Calculations with PBE, carried out in CP2K 2026.2, yielded the band gap and mean nearest-neighbour distance of the 10 films that contain oxygen shown in the table.

\begin{tabular}{lrrrr}
\hline
crystal & crystal structure & film & band gap (eV) & mean nearest-neighbour distance (Å) \\
\hline
La2O3(0001) & P-3m1 & 6.0 Å & 3.760 & 2.4435 \\
Hf3S2O4(101) & – & 9 Å, S at the surface & 2.515 & 2.2533 \\
ZnCdO2(110) & P4/mmm & 9.2 Å & 0.000 & 2.1978 \\
MgO(001) & rock salt & 6.3 Å & 3.384 & 2.1416 \\
ZrO2(100) & – & 7 Å, O at the surface & 3.524 & 2.0299 \\
WO2(110) & P4\_2/mnm & 14.0 Å & 0.000 & 1.9613 \\
YNbO4(010) & P2/c & 10.8 Å & 3.153 & 1.9474 \\
IrO2(001) & – & 10 Å, Ir at the surface & 0.000 & 1.9288 \\
HfTiO4(100) & I-4m2 & 3.9 Å & 3.606 & 1.8995 \\
Y2Si2O7(110) & C2/m & 10.7 Å & 4.252 & 1.7487 \\
\hline
\end{tabular}

No consistent connection is found here between band gap and mean nearest-neighbour distance.